Calculated effective hole masses of crystals that contain titanium

Quantum ESPRESSO calculations with PBEsol+U gave the effective hole masses of the 10 crystals that contain titanium in the table. The calculations use structures relaxed previously with PBE. The mean atomic mass is given by the formula rather than calculated.

\begin{tabular}{lrr}
\hline
crystal & mean atomic mass (u) & hole mass (mₑ) \\
\hline
TiSiO4 (Cmmm) & 23.3 & 1.791 \\
TiSiO4 (I4\_1md) & 23.3 & 1.592 \\
Ba2SrTi3O9 (P4mm) & 43.3 & 1.245 \\
Ti2GePbO6 (I4mm) & 47.2 & 0.844 \\
TiGeO3 (Amm2) & 33.7 & 0.754 \\
TiSnPb2O6 (Imm2) & 67.7 & 0.697 \\
ZrTiPb2O6 (P4mm) & 64.9 & 0.562 \\
HfTiPb2O6 (P4mm) & 73.7 & 0.547 \\
HfTiPb2O6 (Imm2) & 73.7 & 0.547 \\
ZrTiPb2O6 (Imm2) & 64.9 & 0.543 \\
\hline
\end{tabular}

The largest effective hole mass belongs to TiSiO4 (Cmmm), at 1.791 mₑ, and the smallest effective hole mass to ZrTiPb2O6 (Imm2), at 0.543 mₑ. A higher mean atomic mass generally goes with a smaller effective hole mass here, though not in every case. Not every pair fits. Although the mean atomic mass of TiSnPb2O6 is higher than that of ZrTiPb2O6 (Imm2) (67.7 u, 64.9 u), its effective hole mass, 0.697 mₑ, is larger than the 0.543 mₑ of ZrTiPb2O6 (Imm2). The 6 crystals that contain lead have a mean effective hole mass of 0.623 mₑ, the others one of 1.345 mₑ.